The ionisation energy and minimum direct gap of 17 films with (001) faces follow. They were calculated with VASP, using PBEsol.

| crystal | crystal structure | film | ionisation energy (eV) | minimum direct gap (eV) |
|---|---|---|---|---|
| Na2S(001) | Pnma | 8.3 Å | 3.79 | 1.90 |
| ScGaN2(001) | Fd-3m | 10.9 Å | 4.27 | 1.56 |
| CsBSe3(001) | P2_1/c | 8.9 Å | 4.56 | 1.69 |
| Ge(001) | diamond | 7.1 Å, H-capped | 4.93 | 1.44 |
| BaGeO3(001) | P2_12_12_1 | 6.4 Å | 5.34 | 3.64 |
| LiGaO2(001) | I4_1/amd | 4.3 Å | 5.78 | 1.30 |
| Ge3Sn3S4O8(001) | – | 8 Å, S at the surface | 6.22 | 0.81 |
| TeO2(001) | P4_32_12 | 7.4 Å | 6.23 | 3.32 |
| ZnS(001) | P4_2/mnm | 3.8 Å | 6.48 | 3.37 |
| MgTiO3(001) | C2/m | 19.1 Å | 6.48 | 2.87 |
| PbF2(001) | P2_12_12_1 | 8.0 Å | 6.48 | 4.67 |
| SiGeN2O(001) | P2_1 | 14.4 Å | 6.54 | 3.01 |
| TiO2(001) | Pnma | 18.1 Å | 6.65 | 2.79 |
| GeO2(001) | – | 7 Å, Ge at the surface | 7.03 | 0.60 |
| AgReO4(001) | I4_1/a | 11.3 Å | 7.06 | 1.89 |
| BeO(001) | P4_2/mnm | 5.4 Å | 7.10 | 5.36 |
| GeSnO4(001) | P2_1/c | 4.9 Å | 7.40 | 1.20 |

The minimum direct gap does not predict the ionisation energy here. No clear tendency is visible.